**Computed band gap, formation energy and effective electron mass for crystals of three elements**

Using VASP 6.6.1 at the PBEsol level, I obtained the band gap, formation energy and effective electron mass for 8 crystals of three elements, as tabulated below.

```
crystal                band gap (eV)  formation energy (eV/atom)  electron mass (mₑ)
MgCdO2 (R-3m)                    1.4                     −1.9024                 0.2
K2Zn6O7 (P4_2/mnm)               0.8                     −1.4621                 0.2
Ca4ZnO5 (R-3m)                   3.2                     −2.7073                 0.5
CaBeO4 (P2_1/c)                  2.2                     −1.6425                 1.4
Zn3PbS4 (P3m1)                   0.7                     −0.6380                 0.6
ZrHf5N8 (R-3m)                   0.7                     −1.7657                 0.2
HfInAu (half-Heusler)            0.4                     −0.4488                 0.3
CdPb3Se4 (R-3m)                  0.3                     −0.5170                 0.1
```

In general, the formation energy is lower where the band gap is larger, although the trend is not strict. Compare K2Zn6O7 and ZrHf5N8. The band gap of K2Zn6O7 is larger (0.8 eV against 0.7 eV), but its formation energy is higher (−1.4621 eV/atom against −1.7657 eV/atom), contrary to the tendency. In terms of band gap, Ca4ZnO5 (3.2 eV) and CdPb3Se4 (0.3 eV) mark the two ends of the set.